Density and mean nearest-neighbour distance for a set of crystals that contain zirconium

Using MACE-MPA-0 as implemented in MACE, the density and mean nearest-neighbour distance of 12 crystals that contain zirconium were calculated. The results are shown below. The mean atomic mass is taken from the formula of each crystal, not from the calculations.

| crystal | structure | density (g/cm³) | mean atomic mass (u) | mean nearest-neighbour distance (Å) |
|---|---|---|---|---|
| ZrTiSi2O8 | I-4 | 4.618 | 26.94 | 1.736 |
| ZrSiO4 | Pmn2_1 | 4.810 | 30.55 | 1.877 |
| ZrHfTi2O8 | P2/m | 6.639 | 41.12 | 2.111 |
| ZrAlN | P31m | 5.475 | 44.07 | 2.122 |
| ZrHfMo2C4 | C2/m | 9.243 | 63.71 | 2.191 |
| Sc7ZrN8 | Fm-3m | 4.647 | 32.37 | 2.260 |
| ZrGeN2 | P4/mmm | 6.495 | 47.97 | 2.273 |
| ZrRuP | P-62m | 8.042 | 74.42 | 2.550 |
| ZrTiSe4 | P2_1/m | 5.592 | 75.83 | 2.652 |
| ZrNb3 | P2/m | 7.921 | 92.49 | 2.841 |
| ZrW | Cmmm | 12.171 | 137.53 | 2.894 |
| ZrTa2 | cubic Laves | 12.364 | 151.04 | 2.941 |

At 12.364 g/cm³, the density of ZrTa2 is the highest listed here. The lowest value, 4.618 g/cm³, is that of ZrTiSi2O8. Crystals with a higher density mostly also have a higher mean atomic mass. ZrHfTi2O8 goes against this trend. Its density is higher than that of ZrTiSe4, 6.639 g/cm³ against 5.592 g/cm³. Yet its mean atomic mass is lower, 41.12 u against 75.83 u. Although its atoms are heavier, ZrTiSe4 is the less dense of the two because they take up more room, 22.5 Å³ per atom against 10.3 Å³ for ZrHfTi2O8. Density is the mean atomic mass divided by the volume per atom, so the larger volume accounts for the result. The 3 crystals that contain oxygen have a mean density of 5.356 g/cm³, and the others one of 7.994 g/cm³.